# Calculated mean nearest-neighbour distance, maximum zone-centre phonon frequency without LO shift and density for crystals that contain ruthenium

Calculated mean nearest-neighbour distance, maximum zone-centre phonon frequency without LO shift and density of 11 crystals that contain ruthenium. Method PET-MAD-S 1.6, program UPET.

| crystal | mean nearest-neighbour distance (Å) | max. phonon at Γ, no LO shift (cm⁻¹) | density (g/cm³) |
|---|---|---|---|
| RuWN2 (P3m1) | 2.0490 | 670 | 12.81 |
| AlRuWC (P-6m2) | 2.2408 | 654 | 11.02 |
| AlRu3 (Immm) | 2.5200 | 389 | 10.15 |
| TiAlIrRu (P4mm) | 2.6102 | 422 | 10.86 |
| RhRu (P-3m1) | 2.6398 | 246 | 12.43 |
| PtRu (CsCl type) | 2.6687 | 149 | 16.81 |
| TiAlRuW (F-43m) | 2.6819 | 307 | 10.06 |
| InRu2W (Heusler) | 2.7230 | 203 | 13.38 |
| RuW (P4/mmm) | 2.7306 | 181 | 15.97 |
| NbPtRu2 (P4/mmm) | 2.7489 | 206 | 13.78 |
| Nb2RuMo (P4/mmm) | 2.7577 | 255 | 9.73 |

On the whole, the higher the maximum zone-centre phonon frequency without LO shift, the smaller the mean nearest-neighbour distance. Nb2RuMo and PtRu go against this. Nb2RuMo has the higher maximum zone-centre phonon frequency without LO shift (255 cm⁻¹ against 149 cm⁻¹) but a larger mean nearest-neighbour distance (2.7577 Å against 2.6687 Å). Nb2RuMo has the largest mean nearest-neighbour distance (2.7577 Å), and RuWN2 has the smallest mean nearest-neighbour distance (2.0490 Å).